The table lists the lattice parameter c and phonon-limited resistivity at 300 K of 12 crystals of space group P4/nmm that contain carbon. The values were calculated with PBEsol in the unnamed code.

| crystal | c (Å) | resistivity from phonons at 300 K (μΩ cm) |
|---|---|---|
| LaRuC | 8.20 | 70.52 |
| NbWC | 7.62 | 24.59 |
| YNiBC | 7.50 | 15.77 |
| Zr2CN | 9.25 | 13.48 |
| TiTaC2 | 8.74 | 16.09 |
| ZrHfC2 | 9.28 | 16.36 |
| LuNiBC | 7.46 | 16.92 |
| ZrTaC2 | 9.09 | 22.17 |
| ZrNbC2 | 9.09 | 32.49 |
| Ti2CN | 8.52 | 15.27 |
| TiNbC2 | 8.74 | 19.76 |
| ZrTiC2 | 8.95 | 22.78 |

Among these crystals, the lattice parameter c is largest for ZrHfC2 and smallest for LuNiBC. The values are 9.28 Å and 7.46 Å. These crystals show no clear trend in the lattice parameter c with the phonon-limited resistivity at 300 K. The 5 crystals that contain zirconium have a mean lattice parameter c of 9.13 Å. The others have a mean of 8.11 Å.